# The gap between filled and empty levels, maximum shift of a host atom and outward shift of the neighbours of point defects in crystals that contain tungsten

For this report I calculated the gap between filled and empty levels, maximum shift of a host atom and outward shift of the neighbours of 19 point defects in crystals that contain tungsten with rev-vdW-DF2, using VASP, and the results are collected in the table.

<table>
<tr><th>crystal</th><th>crystal structure</th><th>defect</th><th>gap between filled and empty levels (eV)</th><th>max. shift of a host atom (Å)</th><th>mean outward shift of neighbours (Å)</th></tr>
<tr><td>W2Se3S</td><td>Pmn2_1</td><td>W vacancy (next to 3 S and 3 Se), cell of 23 atoms</td><td>0.11</td><td>0.425</td><td>0.019</td></tr>
<tr><td>W2Te2SeS</td><td>P3m1</td><td>W vacancy (next to 3 S and 3 Te), cell of 23 atoms</td><td>0.00</td><td>0.342</td><td>-0.012</td></tr>
<tr><td>W3MoSe6S2</td><td>Cm</td><td>Se-on-S antisite (site 2 of 2), cell of 24 atoms</td><td>0.85</td><td>0.028</td><td>0.028</td></tr>
<tr><td>W3Se2S4</td><td>Cm</td><td>W vacancy (next to 5 S and 1 Se), cell of 26 atoms</td><td>0.00</td><td>0.178</td><td>-0.002</td></tr>
<tr><td>WMo3Te6Se2</td><td>P3m1</td><td>Te vacancy (site 3 of 6), cell of 35 atoms</td><td>0.04</td><td>0.188</td><td>0.112</td></tr>
<tr><td>W2Mo2Te5Se3</td><td>P3m1</td><td>Te vacancy (site 5 of 5), cell of 35 atoms</td><td>0.53</td><td>0.256</td><td>-0.216</td></tr>
<tr><td>WMoSe3S</td><td>P3m1</td><td>W-on-Se antisite (site 2 of 3), cell of 24 atoms</td><td>0.00</td><td>0.090</td><td>-0.090</td></tr>
<tr><td>WMoTe3S</td><td>P3m1</td><td>Te vacancy (site 1 of 3), +2.4% biaxial strain in the (0001) plane, cell of 23 atoms</td><td>0.00</td><td>0.251</td><td>-0.203</td></tr>
<tr><td>WMoSe4</td><td>Pmmn</td><td>W vacancy, cell of 23 atoms</td><td>0.00</td><td>0.066</td><td>-0.053</td></tr>
<tr><td>WMoTe2S2</td><td>P-6m2</td><td>Te-on-S antisite, cell of 24 atoms</td><td>0.22</td><td>0.086</td><td>0.082</td></tr>
<tr><td>W2Te3Se</td><td>P3m1</td><td>Te vacancy (site 3 of 3), cell of 23 atoms</td><td>0.29</td><td>0.239</td><td>-0.189</td></tr>
<tr><td>W3MoSe4S4</td><td>Pmm2</td><td>Se-on-W antisite (site 3 of 3), cell of 24 atoms</td><td>0.00</td><td>0.221</td><td>0.143</td></tr>
<tr><td>WSeS</td><td>P-6m2</td><td>S vacancy, cell of 23 atoms</td><td>0.26</td><td>0.044</td><td>-0.039</td></tr>
<tr><td>W3MoTe4S4</td><td>P3m1</td><td>Te vacancy (site 3 of 4), cell of 35 atoms</td><td>0.00</td><td>0.106</td><td>-0.093</td></tr>
<tr><td>WTe2</td><td>P6_3/mmc</td><td>Te vacancy, −1.5% biaxial strain in the (0001) plane, cell of 23 atoms</td><td>0.25</td><td>0.245</td><td>-0.195</td></tr>
<tr><td>WO2</td><td>P6_3/mmc</td><td>W vacancy, cell of 23 atoms</td><td>0.00</td><td>0.122</td><td>0.075</td></tr>
<tr><td>W3MoTe4Se4</td><td>P3m1</td><td>Se vacancy (site 1 of 4), cell of 35 atoms</td><td>0.17</td><td>0.148</td><td>-0.135</td></tr>
<tr><td>W3MoSe8</td><td>Pmm2</td><td>Se vacancy (site 3 of 4), cell of 23 atoms</td><td>0.58</td><td>0.100</td><td>-0.081</td></tr>
<tr><td>W2TeSe3</td><td>P3m1</td><td>Se vacancy (site 2 of 3), cell of 23 atoms</td><td>0.52</td><td>0.147</td><td>-0.118</td></tr>
</table>

The outward shift of the neighbours and the gap between filled and empty levels do not seem to be related in any clear way here.